# The minimum direct gap and formation energy of crystals of three elements

The table lists the minimum direct gap and formation energy of 7 crystals of three elements, calculated with PBE in SIESTA. The mean atomic mass is not a result of the calculations. It follows directly from the chemical formula.

| crystal | mean atomic mass (u) | minimum direct gap (eV) | formation energy (eV/atom) |
|---|---|---|---|
| K2GeBr6 (Fm-3m) | 70 | 0.308 | −1.408 |
| LiInTe2 (I4/mcm) | 94 | 0.469 | −0.512 |
| Si3Sn2C5 (Cm) | 38 | 1.638 | 0.280 |
| Lu2Se2S (P-6m2) | 108 | 1.759 | −1.666 |
| LuYO3 (R32) | 62 | 4.337 | −3.561 |
| MgBe3O4 (Amm2) | 14 | 5.257 | −2.669 |
| RbScF4 (P4/mbm) | 34 | 6.107 | −3.861 |

On the whole, the formation energy and the minimum direct gap move in opposite directions: where the formation energy is higher, the minimum direct gap is mostly smaller. Not every pair follows the tendency. Si3Sn2C5 has the higher formation energy (0.280 eV/atom, compared with −1.408 eV/atom for K2GeBr6), yet its minimum direct gap is larger (1.638 eV, compared with 0.308 eV). With 6.107 eV, the minimum direct gap of RbScF4 is the largest in the table. The minimum direct gap of K2GeBr6, 0.308 eV, is the smallest.